Films with (110) faces and their minimum direct gap and electron affinity

Each row is one of 9 films with (110) faces. The columns give the minimum direct gap and electron affinity. These were calculated in VASP with PBE+D3(BJ). All structures had been relaxed with PBEsol first. That is a different method from the one used here.

| crystal | crystal structure | film | minimum direct gap (eV) | electron affinity (eV) |
|---|---|---|---|---|
| KF(110) | rock salt | 3.8 Å | 4.814 | 0.999 |
| CsRbCl2(110) | P4/mmm | 13.5 Å | 4.629 | 1.114 |
| CsI(110) | CsCl type | 12.7 Å | 3.504 | 1.422 |
| MgZnO2(110) | P4/mmm | 10.6 Å | 2.713 | 3.157 |
| KNaLi2Te2(110) | Pmma | 7.0 Å | 1.780 | 2.639 |
| ZnTe(110) | zinc blende | 19.3 Å | 1.596 | 3.498 |
| BP(110) | zinc blende | 9.6 Å | 1.516 | 5.081 |
| GeSn(110) | zinc blende | 8.6 Å, H-capped | 0.813 | 3.740 |
| InAs(110) | zinc blende | 10.7 Å | 0.671 | 4.162 |

The electron affinity ranges from 0.999 eV for KF(110) to 5.081 eV for BP(110). Crystals with a larger minimum direct gap mostly have a smaller electron affinity. The tendency does not hold for MgZnO2(110) and KNaLi2Te2(110). The minimum direct gap of MgZnO2(110) is larger (2.713 eV, against 1.780 eV for KNaLi2Te2(110)). Its electron affinity is larger (3.157 eV, against 2.639 eV).